# Crystals of two elements: maximum zone-centre phonon frequency without LO shift and estimated Vickers hardness

The table below lists the maximum zone-centre phonon frequency without LO shift and estimated Vickers hardness of 11 crystals of two elements, all calculated with MACE-MPA-0 in MACE.

```
crystal    structure  max. phonon at Γ, no LO shift (cm⁻¹)  estimated Vickers hardness (GPa)
Ge3N4          I-43d                                   783                             13.60
Si11Ge          P3m1                                   415                              7.85
Si9Ge            R3m                                   418                              7.24
Si3Ge          P-4m2                                   397                              6.90
Si9C             R3m                                   627                              6.80
GaP             R-3m                                   409                              6.11
Si3Sn          P-4m2                                   397                              4.81
Si5Sn3           R3m                                   408                              3.87
AlSb     zinc blende                                   275                              3.78
Si3Sn5         P-43m                                   292                              2.99
Ge7Sn5            C2                                   211                              2.44
```

The estimated Vickers hardness ranges from 2.44 GPa for Ge7Sn5 up to 13.60 GPa for Ge3N4. On the whole, the estimated Vickers hardness goes up with the maximum zone-centre phonon frequency without LO shift: where the maximum zone-centre phonon frequency without LO shift is higher, the estimated Vickers hardness is mostly higher too. The tendency does not hold for Si9C and Si11Ge. Although Si9C has a higher maximum zone-centre phonon frequency without LO shift (627 cm⁻¹ against 415 cm⁻¹), its estimated Vickers hardness (6.80 GPa) is lower than that of Si11Ge (7.85 GPa). Averaged over the 4 crystals that contain tin, the estimated Vickers hardness is 3.53 GPa. For the remaining crystals the mean is 7.47 GPa.